### Table of density and mean nearest-neighbour distance for crystals that contain magnesium

This table gives calculated density and mean nearest-neighbour distance for 6 crystals that contain magnesium. The method is MACE-MPA-0, and the program is MACE. Mean atomic masses are given by the formula of each crystal and are not results of the calculations.

<table>
<tr><th>crystal</th><th>structure</th><th>mean atomic mass (u)</th><th>density (g/cm³)</th><th>mean nearest-neighbour distance (Å)</th></tr>
<tr><td>MgCd3O4</td><td>P-43m</td><td>53.2</td><td>5.642</td><td>2.0857</td></tr>
<tr><td>Mg4TeSe2S</td><td>I-42m</td><td>51.9</td><td>3.107</td><td>2.5594</td></tr>
<tr><td>Mg2Zn2Te3Se</td><td>Fmm2</td><td>80.1</td><td>4.388</td><td>2.6118</td></tr>
<tr><td>CaMgF4</td><td>P4/mmm</td><td>23.4</td><td>3.173</td><td>2.2505</td></tr>
<tr><td>Mg5Zn3O8</td><td>R3m</td><td>27.9</td><td>4.668</td><td>2.1361</td></tr>
<tr><td>MgHg3O4</td><td>Amm2</td><td>86.3</td><td>8.223</td><td>2.1265</td></tr>
</table>

The mean nearest-neighbour distance ranges from 2.0857 Å for MgCd3O4 to 2.6118 Å for Mg2Zn2Te3Se. In general, the mean nearest-neighbour distance is smaller where the density is higher, though not in every case. Mg2Zn2Te3Se and Mg4TeSe2S go against the tendency. With 4.388 g/cm³ against 3.107 g/cm³, the density of Mg2Zn2Te3Se is higher, while its mean nearest-neighbour distance, 2.6118 Å, is larger than that of Mg4TeSe2S, 2.5594 Å.